**Calculated outward shift of the neighbours and defect formation energy of point defects in crystals that contain molybdenum**

Calculated with rev-vdW-DF2 in VASP, the outward shift of the neighbours and defect formation energy of 7 point defects in crystals that contain molybdenum are collected in the table below.

<table>
<tr><th>crystal</th><th>crystal structure</th><th>defect</th><th>mean outward shift of neighbours (Å)</th><th>defect formation energy (eV)</th></tr>
<tr><td>Mo4Se7S</td><td>P3m1</td><td>Mo vacancy (site 4 of 4), cell of 35 atoms</td><td>0.037</td><td>5.5</td></tr>
<tr><td>TiWMo2Te8</td><td>P3m1</td><td>Ti-on-Mo antisite (site 1 of 2), cell of 36 atoms</td><td>0.017</td><td>-0.6</td></tr>
<tr><td>TaWMoS6</td><td>Cm</td><td>W-on-S antisite (site 5 of 6), cell of 27 atoms</td><td>0.004</td><td>5.0</td></tr>
<tr><td>WMoS4</td><td>P-6m2</td><td>S vacancy (next to 3 Mo), +1.6% biaxial strain in the (0001) plane, cell of 23 atoms</td><td>-0.020</td><td>3.4</td></tr>
<tr><td>Mo2Te3Se</td><td>P3m1</td><td>Mo vacancy (next to 3 Se and 3 Te), cell of 23 atoms</td><td>-0.037</td><td>3.6</td></tr>
<tr><td>WMoSe2S2</td><td>P-6m2</td><td>Mo-on-Se antisite, cell of 24 atoms</td><td>-0.052</td><td>4.8</td></tr>
<tr><td>WMoTe2Se2</td><td>P3m1</td><td>W-on-Te antisite (next to 3 Mo), cell of 24 atoms</td><td>-0.188</td><td>4.8</td></tr>
</table>

Sorting by outward shift of the neighbours does not bring the defect formation energies into any recognisable pattern. Splitting the table, the 4 crystals that contain sulfur average 4.7 eV in defect formation energy, while the remaining ones average 2.6 eV. Of all entries, the Mo vacancy in Mo4Se7S has the highest defect formation energy at 5.5 eV, while the Ti-on-Mo antisite in TiWMo2Te8 has the lowest at -0.6 eV. Energies are for neutral defects, with the pure elements as the source and sink of atoms.